# A table of effective electron mass, density and band gap for crystals of space group I4_1/amd

We calculated the effective electron mass, density and band gap of 8 crystals of space group I4_1/amd with PBE in VASP and list the results below. The mean atomic mass is independent of the calculations, being determined by the formula.

```
crystal  electron mass (mₑ)  mean atomic mass (u)  density (g/cm³)  band gap (eV)
NaReS4                 0.69                    56              3.2          0.436
CaMoO4                 1.23                    33              3.6          3.736
CsReSe4                0.75                   106              4.3          0.565
TaGaO4                 1.58                    52              7.7          3.642
CsReS4                 0.95                    75              3.4          1.165
YAlN2                  0.35                    36              5.0          1.157
NaBiO2                 0.27                    66              7.2          1.071
LuVO4                  1.17                    48              6.1          2.855
```

Among these crystals, the effective electron mass is largest for TaGaO4 (1.58 mₑ) and smallest for NaBiO2 (0.27 mₑ). Ordered by effective electron mass, the crystals fall roughly into the same order of band gap. NaReS4 is an exception: its effective electron mass is larger than that of NaBiO2 (0.69 mₑ against 0.27 mₑ), yet its band gap is smaller (0.436 eV against 1.071 eV). Averaged over the 4 crystals that contain oxygen, the effective electron mass is 1.06 mₑ, against 0.68 mₑ for the rest.